The table lists the electron affinity, ionisation energy and minimum direct gap of 10 films that contain gallium, all calculated with HSE06 in the unnamed plane-wave code. r2SCAN supplies the relaxed structures on which these calculations rest.

```
crystal	crystal structure	film	electron affinity (eV)	ionisation energy (eV)	minimum direct gap (eV)
GaAlN2(11-20)	R3m	4.7 Å	3.42	6.0	2.594
ScGaCu2O4(11-20)	P-3m1	4.6 Å	2.80	4.9	2.236
AlGa4As5(11-20)	R3m	8.0 Å	3.79	5.5	2.123
GaIn3P4(010)	Cm	10.2 Å	3.91	5.6	1.981
Sc2GaN3(100)	Cmc2_1	5.4 Å	1.78	3.7	1.885
AlGa2In2Sb5(11-20)	R3m	9.0 Å	3.71	5.0	1.527
AlGaIn3Sb5(11-20)	R3m	9.0 Å	3.69	5.0	1.485
Ga2In3As3P2(11-20)	R3m	6.2 Å	4.42	5.5	1.288
GaIn5N6(10-10)	P31m	5.2 Å	4.35	5.5	1.156
MgGa2SiN4(100)	I-42m	11.4 Å	5.52	6.6	1.072
```

We find the largest electron affinity for MgGa2SiN4(100), at 5.52 eV, and the smallest electron affinity for Sc2GaN3(100), at 1.78 eV. Crystals with a larger electron affinity mostly have a smaller minimum direct gap. The tendency fails for GaIn3P4(010) against AlGaIn3Sb5(11-20): the electron affinity of GaIn3P4(010) is larger (3.91 eV versus 3.69 eV), and still its minimum direct gap is larger (1.981 eV versus 1.485 eV).